Calculations with PBEsol in Quantum ESPRESSO 7.5 gave the density of states near the Fermi level, defect formation energy and outward shift of the neighbours of 6 point defects in crystals that contain chromium, which are collected in this table.

```
crystal  crystal structure                                      defect  DOS within 0.4 eV of the Fermi level (states/eV per atom)  defect formation energy (eV)  mean outward shift of neighbours (Å)
Cr6InSi               Pm-3                In vacancy, cell of 31 atoms                                                        0.8                         1.830                                 −0.15
Ti2CrN3              P-3m1  N vacancy (next to 6 Ti), cell of 23 atoms                                                        0.5                         2.946                                  0.06
CrO2              P4_2/mnm                 O vacancy, cell of 23 atoms                                                        0.4                         3.397                                  0.18
Cr                     bcc                Cr vacancy, cell of 31 atoms                                                        0.8                         3.017                                 −0.03
Cr3Ge                Pm-3n                Ge vacancy, cell of 31 atoms                                                        0.7                         2.657                                 −0.09
CrMoN2                P3m1   N vacancy (site 4 of 4), cell of 31 atoms                                                        0.5                         1.513                                  0.05
```

Where the density of states near the Fermi level was higher, the outward shift of the neighbours was usually smaller. The tendency did not hold for the Cr vacancy in Cr and the Ge vacancy in Cr3Ge. The Cr vacancy in Cr had a density of states near the Fermi level of 0.8 states/eV per atom and an outward shift of the neighbours of −0.03 Å, while the Ge vacancy in Cr3Ge had 0.7 states/eV per atom and −0.09 Å, so the higher density of states near the Fermi level came with the larger outward shift of the neighbours. The outward shift of the neighbours ranged from −0.15 Å for the In vacancy in Cr6InSi to 0.18 Å for the O vacancy in CrO2.

The defects carried no charge. Their energies referred to exchange of atoms with the pure elements.